The following table contains calculated values of the band gap and effective electron mass for 6 sheets that contain selenium. The calculations were carried out in VASP with r2SCAN+D4. Prior to these calculations, all structures were relaxed with PBEsol.

```
crystal    band gap (eV)  electron mass (mₑ)
Sb2Se2S            1.102                0.16
Sb4Se5S            1.084                0.16
InSe               2.191                0.20
Sb2SeS2            1.091                0.20
Sb2Se3             1.003                0.14
Ga5In3Se8          2.272                0.20
```

The largest band gap in the table is found for Ga5In3Se8 (2.272 eV), the smallest for Sb2Se3 (1.003 eV). For most entries, a larger band gap is accompanied by a larger effective electron mass.

An exception is found in Sb2Se2S and Sb2SeS2: Sb2Se2S has the larger band gap of the two (1.102 eV against 1.091 eV), yet its effective electron mass is smaller than that of Sb2SeS2 (0.16 mₑ against 0.20 mₑ). Sb2Se2S and Sb2SeS2 have nearly the same band gap (1.102 eV and 1.091 eV), but clearly different values of the effective electron mass (0.16 mₑ and 0.20 mₑ).